**Data brief: outward shift of the neighbours and maximum atomic spin moment of magnesium vacancies**

Each row is one of 14 magnesium vacancies. The columns give outward shift of the neighbours and maximum atomic spin moment. Every value was calculated with r2SCAN, using VASP 6.6.1.

```
crystal	crystal structure	defect	mean outward shift of neighbours (Å)	max. spin moment of an atom (μB)
MgCr2O4	spinel	Mg vacancy, cell of 27 atoms	0.13	2.77
Mg2Sn3O8	P6_3mc	Mg vacancy (4-fold site), cell of 25 atoms	0.18	0.56
Mg2Al3GaO8	Cm	Mg vacancy (site 2 of 2), cell of 27 atoms	0.15	0.52
Mg3Zn2CdO6	P3m1	Mg vacancy (site 2 of 3), cell of 35 atoms	0.26	0.41
MgZnO2	R3m	Mg vacancy, cell of 27 atoms	0.22	0.39
Mg2SeS	R3m	Mg vacancy (next to 1 S and 3 Se), cell of 31 atoms	0.17	0.38
Mg4TeSe3	P-43m	Mg vacancy, cell of 31 atoms	-0.08	0.33
MgZn2O3	R3	Mg vacancy (site 1 of 2), cell of 23 atoms	0.22	0.33
Mg2GeO4	spinel	Mg vacancy, cell of 27 atoms	0.12	0.33
MgS	wurtzite	Mg vacancy, cell of 35 atoms	0.06	0.30
MgSiO3	R3c	Mg vacancy, cell of 39 atoms	0.09	0.27
Mg3Te2Se	I-4m2	Mg vacancy (next to 4 Te), cell of 29 atoms	-0.25	0.24
MgTe	wurtzite	Mg vacancy, cell of 35 atoms	-0.05	0.23
KMgF3	cubic perovskite	Mg vacancy, cell of 39 atoms	0.08	0.22
```

At the top of the maximum atomic spin moment range is the Mg vacancy in MgCr2O4, with 2.77 μB. At the bottom is the Mg vacancy in KMgF3, with 0.22 μB. The trend is positive. A larger maximum atomic spin moment usually comes with a larger outward shift of the neighbours. Compare the Mg vacancy in MgCr2O4 with the Mg vacancy in MgZn2O3. The maximum atomic spin moment of the Mg vacancy in MgCr2O4 is larger, at 2.77 μB against 0.33 μB. The outward shift of the neighbours of the Mg vacancy in MgCr2O4 is smaller, at 0.13 Å against 0.22 Å. This breaks the trend.